**Calculated volumes per atom of crystals of space group Cm**

PET-OMat-S calculations performed in UPET 0.3.1 provide the volumes per atom of the 6 crystals of space group Cm collected here. The mean atomic mass is not a result of the calculations but follows directly from the chemical formula.

| crystal | mean atomic mass (u) | volume per atom (Å³) |
|---|---|---|
| TaSi3C4 | 39.2 | 10.950 |
| Si5Sn3 | 62.1 | 25.531 |
| ZnCdSe2 | 83.9 | 26.653 |
| Ga4Sb3As | 89.9 | 28.469 |
| GaIn3Sb2As2 | 100.9 | 31.370 |
| Al2GaAu3Te6 | 123.3 | 31.822 |

The order of the crystals by volume per atom and by mean atomic mass is identical, without exception. Separating the 3 crystals that contain gallium from the others gives mean volumes per atom of 30.554 Å³ and 21.045 Å³, respectively.